Point defects in crystals that contain tellurium: maximum shift of a host atom and outward shift of the neighbours

This table lists the maximum shift of a host atom and outward shift of the neighbours of 8 point defects in crystals that contain tellurium, which I calculated with Stillinger-Weber in LAMMPS 22 Jul 2025.

| crystal | crystal structure | defect | max. shift of a host atom (Å) | mean outward shift of neighbours (Å) |
|---|---|---|---|---|
| CdTe | zinc blende | Cd-on-Te antisite, cell of 32 atoms | 0.10 | 0.10 |
| Zn4TeSeS2 | Pm | S-on-Se antisite, cell of 32 atoms | 0.08 | -0.07 |
| Cd3TeSeS | P3m1 | Cd vacancy (next to 3 S and 1 Se), cell of 23 atoms | 0.09 | 0.07 |
| HgCdTe2 | R3m | Cd-on-Hg antisite, cell of 28 atoms | 0.01 | 0.01 |
| MoTeSe | – | Te-on-Se antisite, sheet, cell of 36 atoms | 0.06 | 0.03 |
| Zn2Cd3TeS4 | I-4m2 | Zn vacancy, cell of 29 atoms | 0.42 | -0.30 |
| Zn2TeSe | P3m1 | Te vacancy, cell of 35 atoms | 0.14 | -0.09 |
| Hg3TeS2 | P3m1 | Hg-on-Te antisite, cell of 24 atoms | 0.53 | 0.19 |

Knowing the outward shift of the neighbours of a crystal in this table tells little about its maximum shift of a host atom. I split the table into the 4 crystals that contain sulfur and the others. The mean maximum shift of a host atom is 0.28 Å for the first group and 0.08 Å for the second.